## Formation energy and mean nearest-neighbour distance for a set of crystals that contain molybdenum

The table below lists formation energy and mean nearest-neighbour distance for 10 crystals that contain molybdenum. All values were calculated at the PBEsol level with SIESTA.

| crystal | formation energy (eV/atom) | mean nearest-neighbour distance (Å) |
|---|---|---|
| NbWMo2Si8 (I-4m2) | -0.5528 | 2.62 |
| TaWMo2Si8 (I-4m2) | -0.5336 | 2.62 |
| W2MoSi6 (Fmmm) | -0.4973 | 2.60 |
| TiCo2MoSi2 (P2_1/m) | -0.7477 | 2.35 |
| HfW2Mo3C6 (P3m1) | -0.2176 | 2.19 |
| ZrW2MoN4 (P3m1) | -0.9633 | 2.17 |
| TiNb2MoN4 (P-3m1) | -1.3775 | 2.17 |
| ZrMoN2 (P-6) | -1.4084 | 2.09 |
| Nb2MoO8 (Cmm2) | -2.4573 | 1.86 |
| WMoO6 (P2_1) | -2.1073 | 1.79 |

A larger mean nearest-neighbour distance mostly goes with a higher formation energy in this set. A counterexample is NbWMo2Si8 against HfW2Mo3C6: its mean nearest-neighbour distance is larger (2.62 Å against 2.19 Å), but its formation energy of -0.5528 eV/atom is lower than the -0.2176 eV/atom of HfW2Mo3C6. HfW2Mo3C6 (mean nearest-neighbour distance 2.19 Å) and TiNb2MoN4 (mean nearest-neighbour distance 2.17 Å) are nearly matched in mean nearest-neighbour distance. Their formation energies, -0.2176 eV/atom and -1.3775 eV/atom, are not.